Values of distance to the site's neighbours, change in volume per atom and substitution energy for 10 point defects in crystals that contain aluminium follow. They were calculated with r2SCAN in the unnamed plane-wave code.

```
crystal       crystal structure                      defect  mean distance to neighbours (Å)  change in volume (%)  substitution energy (eV)
Zn3Al2Pt3                    Pm  Pb-doped, cell of 32 atoms                            2.980                   4.5                      2.89
MgAlAu2                P6_3/mmc  Sn-doped, cell of 32 atoms                            2.768                   1.6                      1.01
Al5As2P3                  I-4m2  Zn-doped, cell of 50 atoms                            2.435                  −0.1                      1.64
YSc3Al2N6                    C2  Cd-doped, cell of 36 atoms                            2.367                   1.6                      4.28
BaAl2O4                  P6_322   P-doped, cell of 42 atoms                            2.300                   5.6                      7.15
Sc4Al2GaInN8               P2/m  Zn-doped, cell of 32 atoms                            2.235                   1.1                      3.54
AlIn3B2Sb6                 C222  Si-doped, cell of 24 atoms                            2.092                  −2.5                      0.60
Al2Ga3InN6                P-4m2  Sc-doped, cell of 48 atoms                            2.069                  −0.4                     −3.59
ScAlGa2O6                    R3  Ge-doped, cell of 40 atoms                            2.027                   2.2                      6.39
BaAl2Se2S2                 Cccm   O-doped, cell of 28 atoms                            1.775                  −2.2                     −1.95
```

Of all entries, P-doped BaAl2O4 has the largest change in volume per atom and Si-doped AlIn3B2Sb6 the smallest change in volume per atom, at 5.6 % and −2.5 %. A larger change in volume per atom tends to go with a higher substitution energy, with some exceptions. Compared with Cd-doped YSc3Al2N6, Pb-doped Zn3Al2Pt3 has the larger change in volume per atom (4.5 % against 1.6 %), yet its substitution energy of 2.89 eV is lower than the 4.28 eV of Cd-doped YSc3Al2N6. Averaged over the 3 crystals that contain indium, the change in volume per atom is −0.6 %. Over the others it is 1.9 %.

Only neutral defects are considered, and atoms are exchanged with the pure elements.